Using the unnamed code with PBE, I calculated the band gap, ionisation energy and electron affinity of 8 films that contain germanium, and these are the values.

```
crystal          crystal structure              film  band gap (eV)  ionisation energy (eV)  electron affinity (eV)
SiGe5(010)                    Imm2  18.1 Å, H-capped            0.5                     4.3                    3.86
GeSn(010)                   P2_1/m   8.8 Å, H-capped            0.5                     4.5                    3.98
Mg4SiGe(101)                P4/mmm             3.6 Å            0.6                     3.5                    2.93
Si2GeSn(11-20)                 R3m   8.3 Å, H-capped            1.2                     4.6                    3.40
K2Au2GeSe4(001)               Fddd            11.8 Å            1.5                     4.9                    3.44
BaLi2GeS4(100)               I-42m            13.4 Å            2.2                     6.1                    3.93
GeO2(001)                   rutile             5.8 Å            2.2                     8.1                    5.80
SiGeO4(010)                 P2_1/c            10.9 Å            2.8                     8.3                    5.55
```

Crystals with a larger electron affinity mostly have a higher ionisation energy as well. One exception is SiGe5(010): its electron affinity is larger than that of Si2GeSn(11-20) (3.86 eV against 3.40 eV), yet its ionisation energy is lower (4.3 eV against 4.6 eV). The largest electron affinity I found is that of GeO2(001) (5.80 eV). The smallest electron affinity is that of Mg4SiGe(101) (2.93 eV).